### Computed values for crystals of space group Pmm2: volume per atom, formation energy, density and minimum direct gap

For 13 crystals of space group Pmm2 I ran PBEsol calculations in VASP. The table shows the resulting volume per atom, formation energy, density and minimum direct gap.

```
crystal     volume per atom (Å³)  formation energy (eV/atom)  density (g/cm³)  minimum direct gap (eV)
Mg2ZrTiO6                 13.170                       −2.85             3.58                    3.014
BaSrHfTiO6                13.239                       −3.36             6.86                    2.538
Zr2AlAgO6                 13.252                       −2.62             5.18                    1.611
NaZr2BiO6                 14.123                       −2.66             6.00                    3.371
Al2GaBP4                  17.945                       −0.32             2.99                    0.703
Si3Ge5                    21.613                        0.01             4.30                    0.530
AlGa3SbP3                 22.104                       −0.32             4.23                    0.683
Mg3AsP                    22.738                       −0.55             2.61                    1.189
GaIn3AsP3                 24.680                       −0.22             4.90                    0.377
SrZr2PbS6                 24.937                       −1.38             4.46                    0.681
Al4Sb2AsP                 25.268                       −0.26             3.76                    0.558
LaAlAsP                   27.957                       −0.64             4.04                    0.261
Cd4TeSe2S                 28.734                       −0.51             5.54                    0.409
```

NaZr2BiO6 has the largest minimum direct gap in the table at 3.371 eV, and LaAlAsP has the smallest minimum direct gap at 0.261 eV. In general, the minimum direct gap goes down as the volume per atom goes up. Where the volume per atom is larger, the minimum direct gap tends to be smaller.

It doesn't hold for every pair. For NaZr2BiO6 I get a volume per atom of 14.123 Å³ and a minimum direct gap of 3.371 eV, for BaSrHfTiO6 a volume per atom of 13.239 Å³ and a minimum direct gap of 2.538 eV, so NaZr2BiO6 has the larger volume per atom but its minimum direct gap is larger. The mean minimum direct gap is 2.633 eV among the 4 crystals that contain oxygen, against 0.599 eV among those that don't. Mg2ZrTiO6 and Zr2AlAgO6 have nearly the same volume per atom (13.170 Å³ and 13.252 Å³), but their minimum direct gap differs clearly: 3.014 eV against 1.611 eV.